**Calculated volume per atom and density for crystals of space group Pmn2_1**

This table collects calculated volume per atom and density for 9 crystals of space group Pmn2_1, obtained with PBEsol in VASP. The column for mean atomic mass follows from the formula of each crystal and does not depend on the calculations.

| crystal | volume per atom (Å³) | mean atomic mass (u) | density (g/cm³) |
|---|---|---|---|
| Ca2Cl3F | 20.684 | 34.3 | 2.75 |
| ZrNbO4 | 12.247 | 41.4 | 5.61 |
| LaNbO4 | 15.284 | 49.3 | 5.36 |
| SnGeSiC | 18.181 | 57.9 | 5.28 |
| Nb2MnCrP2 | 13.028 | 59.1 | 7.54 |
| HfAlN | 12.972 | 73.2 | 9.37 |
| NiIrSi2 | 13.151 | 76.8 | 9.69 |
| LiCuI2 | 28.684 | 81.1 | 4.69 |
| Co2W2BP | 10.965 | 87.9 | 13.31 |

The volume per atom ranges from 10.965 Å³ for Co2W2BP to 28.684 Å³ for LiCuI2. Crystals with a higher density mostly have a smaller volume per atom.

The tendency does not hold for NiIrSi2 and ZrNbO4. Although the density of NiIrSi2 is higher (9.69 g/cm³ against 5.61 g/cm³), its volume per atom is larger (13.151 Å³ against 12.247 Å³). Compared with ZrNbO4, the crystal NiIrSi2 has more volume per atom but still the higher density. Its average atomic mass of 76.8 u, against 41.4 u for ZrNbO4, accounts for this.